### Crystals of four elements: calculated density and volume per atom

The following values of density and volume per atom were obtained from r2SCAN calculations in the unnamed plane-wave code for 11 crystals of four elements. The mean atomic mass is not a result of the calculations, but follows directly from the formula.

```
crystal,structure,density (g/cm³),volume per atom (Å³),mean atomic mass (u)
Hg2Pb2TeSe3,Fmm2,6.8,35.945,147.51
NaGa2CuTe4,I-42m,5.0,30.482,92.05
AlInBSb3,Imm2,5.3,27.176,86.32
ZrHfTaN3,I4mm,11.9,11.439,82.11
NaLaPb2O6,P4/mmm,7.5,14.924,67.23
Ga6As3P2N,Cm,5.0,19.736,59.92
Ba2HfTiO6,P4mm,7.2,13.797,59.70
AlGaSb4N6,Cm,4.9,18.760,55.65
Cs2LiCoF6,R-3m,4.7,15.785,44.57
MgZr2N3Cl,P4/mmm,4.9,13.780,40.60
ZrV2CN2,Imm2,6.4,10.078,38.86
```

In most cases, the crystals with a higher mean atomic mass are also those with a larger volume per atom. One exception concerns ZrHfTaN3 and AlGaSb4N6. The mean atomic mass is higher for ZrHfTaN3 (82.11 u) than for AlGaSb4N6 (55.65 u), while the volume per atom of ZrHfTaN3, at 11.439 Å³, is smaller than that of AlGaSb4N6, at 18.760 Å³.

It should be borne in mind that such calculations do not establish whether every one of these crystals can be made. Some are known only on paper.